This page gives calculated ionisation energy, minimum direct gap and electron affinity for 8 films that contain bismuth. The calculations were done in GPAW at the LDA level. The structures used here come from an earlier relaxation with PBE.

\begin{tabular}{lrrrrr}
\hline
crystal & crystal structure & film & ionisation energy (eV) & minimum direct gap (eV) & electron affinity (eV) \\
\hline
BiSeCl(010) & Pnma & 4.2 Å & 6.07 & 2.28 & 3.9 \\
AlGaBiAs(11-20) & R3m & 4.3 Å & 5.19 & 1.46 & 3.9 \\
Bi2SeO2(101) & I4/mmm & 7.5 Å & 5.05 & 1.75 & 3.5 \\
In6BiSb3P2(11-20) & – & 7 Å, P at the surface & 5.03 & 0.44 & 4.7 \\
In6BiSb3As2(11-20) & – & 7 Å, As at the surface & 4.95 & 0.41 & 4.6 \\
Ga4BiSbP2(11-20) & – & 8 Å, Bi at the surface & 4.91 & 1.03 & 4.0 \\
Ga3BiAs2(100) & I-4m2 & 4.2 Å & 4.66 & 0.52 & 4.1 \\
In2BiSb(11-20) & – & 7 Å, Bi at the surface & 4.63 & 0.20 & 4.5 \\
\hline
\end{tabular}

On the whole, the ionisation energy and the minimum direct gap go up together: a higher ionisation energy tends to come with a larger minimum direct gap. The trend breaks for In6BiSb3P2(11-20) and Ga4BiSbP2(11-20). In6BiSb3P2(11-20) has an ionisation energy of 5.03 eV and Ga4BiSbP2(11-20) one of 4.91 eV, yet the minimum direct gap is 0.44 eV for In6BiSb3P2(11-20) and 1.03 eV for Ga4BiSbP2(11-20), so smaller for In6BiSb3P2(11-20). The ionisation energy ranges from 4.63 eV for In2BiSb(11-20) up to 6.07 eV for BiSeCl(010). Bi2SeO2(101) and In6BiSb3P2(11-20) have nearly the same ionisation energy (5.05 eV and 5.03 eV), but clearly different minimum direct gaps (1.75 eV and 0.44 eV).